The following table summarises calculated transverse speed of sound and lattice parameter c for 9 crystals of space group Amm2 that contain phosphorus, obtained with PBEsol in VASP 6.6.1.

```
crystal     transverse speed of sound (km/s)  c (Å)
Ga2In2Sb3P                              2.14  12.37
In4As3P                                 2.24  12.07
AlIn3As3P                               2.48  11.85
Al2In2SbP3                              2.82  11.66
Ga2In2AsP3                              2.83  11.49
Al4Sb3P                                 2.85  11.99
HfPN3                                   3.34   8.74
ZrPN3                                   3.88   8.87
TiPN3                                   4.37   8.50
```

The two ends of the range in transverse speed of sound are marked by TiPN3, with 4.37 km/s, and by Ga2In2Sb3P, with 2.14 km/s. Sorting the crystals by lattice parameter c reveals a general tendency for the transverse speed of sound to be lower where the lattice parameter c is larger. A counterexample is provided by Al4Sb3P, whose lattice parameter c of 11.99 Å is larger than the 11.66 Å of Al2In2SbP3, while its transverse speed of sound of 2.85 km/s is higher than that of Al2In2SbP3, which is 2.82 km/s. Separating the table into the 3 crystals that contain nitrogen and the rest gives mean values of the transverse speed of sound of 3.86 km/s and 2.56 km/s respectively.